Crystals that contain aluminium, mean nearest-neighbour distance and formation energy from calculation

Table contents: mean nearest-neighbour distance and formation energy of 12 crystals that contain aluminium, from PET-OMat-S calculations performed with UPET.

| crystal | structure | mean nearest-neighbour distance (Å) | formation energy (eV/atom) |
|---|---|---|---|
| AlGa3As2N2 | Fmm2 | 2.1245 | -0.25 |
| AlIn4N5 | C2/m | 2.2260 | 0.04 |
| AlAuS2 | P3m1 | 2.3841 | -0.55 |
| Al4Co | Ccce | 2.4051 | -0.09 |
| AlNi6Pd | P4/mmm | 2.5135 | -0.19 |
| Al2CoIr | P4/mmm | 2.5196 | -0.78 |
| Al2Ru | Cmcm | 2.5905 | -0.62 |
| Al4As3 | R-3m | 2.6077 | -0.14 |
| Nb6AlSn | Pm-3 | 2.6497 | -0.17 |
| Al8NiAg7 | Pm-3m | 2.6873 | -0.04 |
| NbAl | Cmme | 2.7460 | -0.10 |
| AlIn2Sb3 | Cm | 2.7687 | -0.11 |

Mean nearest-neighbour distance varies independently of formation energy across the listed crystals, as far as the table shows. The formation energy ranges from -0.78 eV/atom for Al2CoIr to 0.04 eV/atom for AlIn4N5.